The table below lists the width of the top valence band and minimum direct gap of 8 crystals with the zinc-blende structure. All values were calculated with r2SCAN in the unnamed code.

| crystal | top valence band width (eV) | minimum direct gap (eV) |
|---|---|---|
| BaS | 0.7 | 3.7 |
| CuI | 1.6 | 1.7 |
| PbTe | 2.0 | 1.4 |
| CdS | 2.2 | 1.5 |
| AlSb | 2.8 | 2.0 |
| InAs | 2.8 | 0.1 |
| BAs | 5.4 | 3.4 |
| BN | 6.7 | 9.6 |

If we compare the minimum direct gap with the width of the top valence band, no clear pattern appears. Knowing one of them here does not tell us much about the other.